**The density, formation energy, minimum direct gap and lattice parameter a of crystals of space group P3m1 that contain iodine from calculations**

The table lists the density, formation energy, minimum direct gap and lattice parameter a of 6 crystals of space group P3m1 that contain iodine. We calculate all values with r2SCAN+D3(BJ) in VASP.

| crystal | density (g/cm³) | formation energy (eV/atom) | minimum direct gap (eV) | a (Å) |
|---|---|---|---|---|
| PTeI | 5.327 | -0.046 | 0.992 | 3.9276 |
| AsTeI | 5.723 | -0.239 | 1.264 | 4.0410 |
| SbTeI | 5.714 | -0.384 | 1.054 | 4.2623 |
| Zn2PI | 4.721 | -0.429 | 1.252 | 4.0342 |
| BiTeI | 6.647 | -0.531 | 1.526 | 4.3637 |
| PbI2 | 5.939 | -0.997 | 2.650 | 4.5821 |

The minimum direct gap and the formation energy mostly move in opposite directions: a larger minimum direct gap usually comes with a lower formation energy. Compared with SbTeI, AsTeI goes against the trend. It has a larger minimum direct gap, 1.264 eV instead of 1.054 eV, and still its formation energy of -0.239 eV/atom is higher than the -0.384 eV/atom of SbTeI. The formation energy ranges from -0.997 eV/atom for PbI2 up to -0.046 eV/atom for PTeI. We see a steady fall of the formation energy along PTeI -0.046 eV/atom, AsTeI -0.239 eV/atom, SbTeI -0.384 eV/atom, BiTeI -0.531 eV/atom, where each step swaps one element for the next heavier member of its group.